Calculated volume per atom and maximum atomic spin moment of crystals that contain copper

The volume per atom and maximum atomic spin moment were calculated for 7 crystals that contain copper. The method is PBE. The program is VASP 6.6.1.

\begin{tabular}{lrrr}
\hline
crystal & structure & volume per atom (Å³) & max. spin moment of an atom (μB) \\
\hline
Mn5CuBi3 & P6\_3/mcm & 18.48 & 3.4 \\
Mn5CuSe6 & R-3 & 18.69 & 4.0 \\
Lu6V6AlCu16 & I4/mmm & 15.84 & 1.8 \\
Mg6Zn2Ni3Cu2 & I-43m & 15.31 & 0.0 \\
CoCu4Au5 & Imma & 14.98 & 1.7 \\
Ni2Cu19Pd7 & P4/mmm & 12.81 & 0.0 \\
Cr5CuGe3 & P6\_3/mcm & 13.17 & 2.3 \\
\hline
\end{tabular}

Crystals with a larger maximum atomic spin moment mostly have a larger volume per atom. One exception is Cr5CuGe3. It has a larger maximum atomic spin moment than Mg6Zn2Ni3Cu2 (2.3 μB against 0.0 μB), but a smaller volume per atom (13.17 Å³ against 15.31 Å³).